### Calculated Poisson's ratio and Debye temperature for crystals that contain cadmium

Below you'll find the Poisson's ratio and Debye temperature of 16 crystals that contain cadmium. Everything was calculated in LAMMPS at the Stillinger-Weber level. The mean atomic mass is fixed by the formula alone and isn't an output of the calculations.

<table>
<tr><th>crystal</th><th>Poisson's ratio</th><th>mean atomic mass (u)</th><th>elastic Debye temperature (K)</th></tr>
<tr><td>Zn3Cd5S8 (Cm)</td><td>0.2792</td><td>63.4</td><td>318.77</td></tr>
<tr><td>Cd2Hg2Se3S (Pm)</td><td>0.2926</td><td>111.9</td><td>217.32</td></tr>
<tr><td>ZnCd4Se4S (Cm)</td><td>0.2653</td><td>86.3</td><td>273.15</td></tr>
<tr><td>Cd2HgS3 (Imm2)</td><td>0.2658</td><td>86.9</td><td>279.46</td></tr>
<tr><td>Zn4CdTe4Se (R3m)</td><td>0.3204</td><td>96.3</td><td>215.06</td></tr>
<tr><td>Cd7Te5SeS (Cm)</td><td>0.2864</td><td>109.7</td><td>209.88</td></tr>
<tr><td>Cd2Hg3Te4Se (Cm)</td><td>0.3247</td><td>141.6</td><td>162.84</td></tr>
<tr><td>Cd4HgTe3Se2 (Imm2)</td><td>0.2968</td><td>119.1</td><td>196.06</td></tr>
<tr><td>Cd6TeSe5 (P3m1)</td><td>0.2657</td><td>99.7</td><td>238.73</td></tr>
<tr><td>CdZnS2 (R3m)</td><td>0.2909</td><td>60.5</td><td>344.57</td></tr>
<tr><td>Zn3Cd2SeS4 (R3m)</td><td>0.2853</td><td>62.8</td><td>337.22</td></tr>
<tr><td>Cd3HgTe3S (Pm)</td><td>0.3064</td><td>119.1</td><td>191.55</td></tr>
<tr><td>Cd4HgTe5 (Imm2)</td><td>0.3081</td><td>128.8</td><td>177.22</td></tr>
<tr><td>ZnCdSe2 (I-42d)</td><td>0.2853</td><td>83.9</td><td>263.97</td></tr>
<tr><td>Zn3Cd2Se2S3 (R3m)</td><td>0.2749</td><td>67.5</td><td>319.45</td></tr>
<tr><td>ZnCd7Te4Se2S2 (Pm)</td><td>0.2818</td><td>99.0</td><td>231.15</td></tr>
</table>

Crystals with a higher Debye temperature mostly have a lower Poisson's ratio. It doesn't hold for CdZnS2 compared with Cd6TeSe5. Its Debye temperature is higher (344.57 K against 238.73 K), yet its Poisson's ratio, at 0.2909, is higher than that of Cd6TeSe5, at 0.2657. Take the 8 crystals that contain tellurium: mean Poisson's ratio 0.2988. The others: mean Poisson's ratio 0.2799.

These calculations don't show which of the crystals can be made. A few of them are known only on paper.